## Defect formation energy and maximum shift of a host atom of point defects in crystals that contain germanium

I ran 11 point defects in crystals that contain germanium through SevenNet 0.13.0 at the SevenNet-l3i5 level. The table gives their defect formation energy and maximum shift of a host atom.

| crystal | crystal structure | defect | defect formation energy (eV) | max. shift of a host atom (Å) |
|---|---|---|---|---|
| HfTiGe2O8 | Immm | Hf-on-Ge antisite, cell of 36 atoms | -5.40 | 0.162 |
| CoPt3Si2Ge2 | Pm | Pt-on-Co antisite, cell of 32 atoms | -0.37 | 0.183 |
| Ge2BiSb3Te8 | P1 | Bi-on-Sb antisite (next to 3 Sb and 3 Te), cell of 28 atoms | -0.14 | 0.132 |
| Si4Ge3C | R3m | Ge-on-Si antisite (site 3 of 4), cell of 32 atoms | 0.36 | 0.075 |
| Ge3SnSe3S | R3m | Sn vacancy, cell of 31 atoms | 0.42 | 0.522 |
| SiGe6Sn5 | P3m1 | Ge vacancy (site 4 of 6), cell of 35 atoms | 0.78 | 0.489 |
| SiGe2 | P3m1 | Si vacancy (site 2 of 2), cell of 23 atoms | 1.75 | 0.255 |
| SiGe5N8 | R-3m | N vacancy (next to 4 Ge), cell of 27 atoms | 2.00 | 0.199 |
| Ge2SiN4 | Cc | Ge vacancy (site 1 of 2), cell of 27 atoms | 8.07 | 0.085 |
| Si3GeSn2N8 | Pm | Si vacancy (site 2 of 3), cell of 27 atoms | 10.65 | 0.190 |
| Si3GeO8 | P2/m | Si vacancy (site 2 of 2), cell of 47 atoms | 13.89 | 0.184 |

- I looked for a relation between defect formation energy and maximum shift of a host atom. In this table there isn't a clear one.
- The 8 crystals that contain silicon have a mean defect formation energy of 4.64 eV. The others average -1.71 eV.
- The Hf-on-Ge antisite in HfTiGe2O8 has the lowest defect formation energy here, -5.40 eV. At the other end is the Si vacancy in Si3GeO8, with 13.89 eV.

For the defects: they are neutral, and atoms go to or come from the pure elements.